### Computed substitution energy and density of states near the Fermi level: phosphorus-doped crystals

The table lists substitution energy and density of states near the Fermi level for 14 phosphorus-doped crystals, calculated with PBE in GPAW.

| crystal | crystal structure | defect | substitution energy (eV) | DOS within 0.4 eV of the Fermi level (states/eV per atom) |
|---|---|---|---|---|
| MoSi2C3 | P3m1 | P-doped, cell of 48 atoms | 0.109 | 0.26 |
| Zr2CN | P-3m1 | P-doped, cell of 36 atoms | 0.433 | 0.27 |
| Ca2Si3C | R32 | P-doped, cell of 24 atoms | -1.933 | 0.31 |
| Si2GeC | Pmm2 | P-doped, cell of 32 atoms | 0.747 | 0.14 |
| Co9S8 | Fm-3m | P-doped, cell of 34 atoms | 0.434 | 0.45 |
| NbSi3C4 | P3m1 | P-doped, cell of 32 atoms | 0.015 | 0.21 |
| TaSiC2 | P3m1 | P-doped, cell of 36 atoms | -0.616 | 0.35 |
| PdTeSe | P3m1 | P-doped, cell of 27 atoms | 0.590 | 0.44 |
| Ti2C | R-3m | P-doped, cell of 36 atoms | 0.606 | 0.67 |
| Y2C2IBr | – | P-doped, sheet, cell of 24 atoms | 3.140 | 0.27 |
| BaRu2As2 | I4/mmm | P-doped, cell of 25 atoms | -0.676 | 0.41 |
| IrO2 | P4_2/mnm | P-doped, cell of 24 atoms | 2.250 | 0.48 |
| Ta2Si3C5 | R3m | P-doped, cell of 30 atoms | -0.593 | 0.23 |
| PdSe2 | Pa-3 | P-doped, cell of 24 atoms | -0.165 | 0.56 |

The substitution energy and the density of states near the Fermi level show no clear relation in this table. Values of density of states near the Fermi level run from 0.14 states/eV per atom (P-doped Si2GeC) up to 0.67 states/eV per atom (P-doped Ti2C). The energies given are for neutral defects and for exchange of atoms with the pure elements.